## Point defects in crystals that contain nickel: calculated defect formation energy, outward shift of the neighbours and maximum shift of a host atom

The following table summarises the defect formation energy, outward shift of the neighbours and maximum shift of a host atom obtained so far for 11 point defects in crystals that contain nickel. Every value comes from a calculation with SevenNet-l3i5, run in SevenNet.

\begin{tabular}{lrrrrr}
\hline
crystal & crystal structure & defect & defect formation energy (eV) & mean outward shift of neighbours (Å) & max. shift of a host atom (Å) \\
\hline
Zn2NiCu & Pmmm & Cu-on-Ni antisite, cell of 32 atoms & 0.3 & 0.02 & 0.029 \\
CoNi4Si10 & Immm & Si vacancy (next to 4 Ni), cell of 29 atoms & 0.6 & 0.01 & 0.052 \\
Ni2Cu7 & P-31m & Cu vacancy (next to 10 Cu and 2 Ni), cell of 26 atoms & 1.0 & -0.02 & 0.059 \\
FeCo2NiB4 & Amm2 & B vacancy (next to 2 B, 3 Co, 2 Fe and 2 Ni), cell of 23 atoms & 1.0 & -0.01 & 0.072 \\
CoNi3Pd4 & R-3m & Pd-on-Co antisite, cell of 32 atoms & -0.3 & 0.07 & 0.077 \\
Al2NiRu & Heusler & Al-on-Ru antisite, cell of 32 atoms & 1.4 & 0.09 & 0.088 \\
Ti2Al2NiCu2Ir & P-4m2 & Al-on-Ir antisite, cell of 32 atoms & 2.2 & 0.06 & 0.093 \\
FeNiSi4 & R-3m & Si-on-Ni antisite, cell of 24 atoms & 2.2 & 0.11 & 0.113 \\
Ni5Pt2IrSi8 & Pm & Pt-on-Ni antisite (site 4 of 5), cell of 32 atoms & -0.2 & 0.09 & 0.155 \\
NiPdSi2 & Pmn2\_1 & Pd-on-Ni antisite, cell of 32 atoms & -0.1 & 0.07 & 0.159 \\
CoNiSi4 & R-3m & Co-on-Si antisite (next to 4 Ni), cell of 48 atoms & -0.2 & 0.15 & 0.207 \\
\hline
\end{tabular}

In most cases, the crystals whose outward shift of the neighbours is larger are also those whose maximum shift of a host atom is larger. The comparison between the Cu-on-Ni antisite in Zn2NiCu and the Cu vacancy in Ni2Cu7 runs the other way. Although the outward shift of the neighbours of the Cu-on-Ni antisite in Zn2NiCu is larger, at 0.02 Å against -0.02 Å, its maximum shift of a host atom is smaller, at 0.029 Å against 0.059 Å. The maximum shift of a host atom ranges from 0.029 Å for the Cu-on-Ni antisite in Zn2NiCu up to 0.207 Å for the Co-on-Si antisite in CoNiSi4.